**Outward shift of the neighbours and maximum gap near the Fermi level for point defects in crystals that contain tellurium**

Below are 14 point defects in crystals that contain tellurium with their outward shift of the neighbours and maximum gap near the Fermi level. All values come from PBE+D3(BJ) calculations run in VASP 6.6.1.

| crystal | crystal structure | defect | mean outward shift of neighbours (Å) | max. gap near the Fermi level (eV) |
|---|---|---|---|---|
| Sb2TeSeS | R3m | Sb-on-S antisite, cell of 35 atoms | 0.02 | 0.33 |
| Sc2TeSe2 | R3m | Se vacancy (6-fold site), −1% biaxial strain in the (0001) plane, cell of 34 atoms | 0.02 | 0.25 |
| Ga4Te3S | P3m1 | Te-on-S antisite, −2% biaxial strain in the (0001) plane, cell of 32 atoms | 0.13 | 0.35 |
| Mo2TeSe3 | Pmn2_1 | Te-on-Se antisite (site 2 of 3), cell of 24 atoms | 0.05 | 0.64 |
| Bi2Te2Se | R3m | Te-on-Se antisite, cell of 35 atoms | 0.08 | 0.34 |
| Bi3SbTe6 | R3m | Te vacancy (site 5 of 6), cell of 29 atoms | −0.15 | 0.25 |
| InSbTeSe2 | R3m | Te vacancy, cell of 34 atoms | 0.28 | 0.21 |
| Bi2Sb2Te3Se3 | R3m | Sb-on-Bi antisite (next to 3 Se and 3 Te), cell of 30 atoms | −0.05 | 0.24 |
| Sb2TeSe2 | R3m | Sb-on-Se antisite (3-fold site), cell of 35 atoms | −0.04 | 0.22 |
| Sb4Te5Se | P1 | Sb vacancy (site 1 of 4), cell of 29 atoms | −0.05 | 0.24 |
| WMoTe2S2 | P3m1 | W-on-Mo antisite, cell of 24 atoms | 0.00 | 0.44 |
| BiSb3Te6 | R3m | Sb vacancy (site 1 of 3), cell of 29 atoms | −0.06 | 0.33 |
| Mo2TeSeS2 | P3m1 | Te-on-Mo antisite (next to 6 S), cell of 24 atoms | 0.13 | 0.32 |
| BiSb3Te3Se3 | R3m | Se vacancy (next to 6 Sb), cell of 29 atoms | −0.13 | 0.25 |

No clear trend connects the outward shift of the neighbours with the maximum gap near the Fermi level here. The 5 crystals that contain bismuth have a mean outward shift of the neighbours of −0.06 Å, the others one of 0.06 Å. Across the table the outward shift of the neighbours ranges from −0.15 Å for the Te vacancy in Bi3SbTe6 to 0.28 Å for the Te vacancy in InSbTeSe2.